For 16 films with (111) faces, I computed the surface energy and mean nearest-neighbour distance with Quantum ESPRESSO at the PBEsol level, and the results are collected in the following table.

```
crystal	crystal structure	film	surface energy (J/m²)	mean nearest-neighbour distance (Å)
Rb2SbBr6(111)	Fm-3m	6.1 Å	0.06	2.87
K(111)	bcc	7.5 Å	0.14	4.43
ScIn3(111)	Cu3Au type	10.3 Å	0.73	3.07
Ge(111)	Pm-3m	7.7 Å	0.81	2.57
AgAu3(111)	Cu3Au type	4.7 Å	1.00	2.87
Au(111)	fcc	21.2 Å	1.01	2.88
CrAu3(111)	Cu3Au type	4.7 Å	1.09	2.76
Au3Pd(111)	Cu3Au type	9.3 Å	1.19	2.82
Cu3Au(111)	Cu3Au type	4.3 Å	1.40	2.56
AgPt3(111)	Cu3Au type	9.1 Å	1.54	2.75
Pt(111)	fcc	6.8 Å	1.91	2.77
TiPt3(111)	Cu3Au type	9.0 Å	2.03	2.62
FeCo3(111)	Cu3Au type	4.0 Å	2.55	2.39
Ir(111)	fcc	15.5 Å	2.74	2.68
NiW3(111)	Cu3Au type	11.2 Å	3.10	2.68
Fe(111)	bcc	8.1 Å	3.19	2.35
```

Among these crystals, the surface energy reaches its maximum of 3.19 J/m² for Fe(111) and its minimum of 0.06 J/m² for Rb2SbBr6(111). Crystals with a larger mean nearest-neighbour distance mostly have a lower surface energy. Compared with Ge(111), Pt(111) has a larger mean nearest-neighbour distance, 2.77 Å against 2.57 Å. Its surface energy, however, is higher: 1.91 J/m² for Pt(111) and 0.81 J/m² for Ge(111).